**Calculated mean nearest-neighbour distance and density of crystals that contain strontium**

The following table gives 12 crystals that contain strontium together with their mean nearest-neighbour distance and density, as obtained from PET-OMat-S calculations run in UPET.

```
crystal,structure,mean nearest-neighbour distance (Å),density (g/cm³)
K5Sr2Bi3,I4/mmm,3.6410,3.65
NaSrHg2,Heusler,3.3890,7.09
SrH2,fluorite,2.5433,2.94
SrCaN,P2/c,2.4764,2.74
Sr3Zr2HfO9,P4/mmm,2.2489,5.90
BaSr2Hf4PbO12,I4/mmm,2.2402,8.23
Sr2NbSnO6,P4/mmm,2.2201,5.75
BaSr2Sn3O6,C2,2.2077,5.63
Sr2HfNbO6,I4/m,2.1833,6.55
SrCaCrReO6,F-43m,2.1279,6.31
SrTi2GeO6,P4/mmm,2.1126,4.87
Sr2FeSO6,Fm-3m,1.9516,5.29
```

In this table the mean nearest-neighbour distance and the density show no clear relation to each other. BaSr2Hf4PbO12 and BaSr2Sn3O6 have nearly the same mean nearest-neighbour distance, 2.2402 Å and 2.2077 Å, but clearly different values of density: 8.23 g/cm³ and 5.63 g/cm³.